## Calculated volumes per atom of crystals that contain tin

Calculations with PBE in CP2K 2026.2 gave the volumes per atom of the 11 crystals that contain tin shown below. Unlike the other columns, the mean atomic mass requires no calculation, only the formula.

| crystal | volume per atom (Å³) | mean atomic mass (u) |
|---|---|---|
| Cs2SnPbI6 (P4/mmm) | 52.18 | 135.31 |
| Rb2CdSnBr6 (P4/mmm) | 37.94 | 88.15 |
| SnPb2SeS2 (I4/mmm) | 27.53 | 112.70 |
| Zn2Sn2AsP3 (C2) | 24.23 | 67.00 |
| HfSnS4 (P-4m2) | 22.11 | 70.91 |
| MnSn2 (I4/mcm) | 21.10 | 97.45 |
| KTiSn2O6 (Amm2) | 20.34 | 42.04 |
| Si2Ge2SnC (P3m1) | 20.20 | 55.36 |
| ZrGeSn2O8 (I-4) | 11.48 | 44.11 |
| HfSi2Ge2Sn3O16 (Pmm2) | 10.82 | 41.33 |
| Si3SnO8 (C2/m) | 9.08 | 27.58 |

A larger volume per atom generally goes with a higher mean atomic mass. The trend does not hold for Zn2Sn2AsP3 against MnSn2. Although Zn2Sn2AsP3 has a larger volume per atom, 24.23 Å³ compared with 21.10 Å³, its mean atomic mass of 67.00 u is lower than the 97.45 u of MnSn2.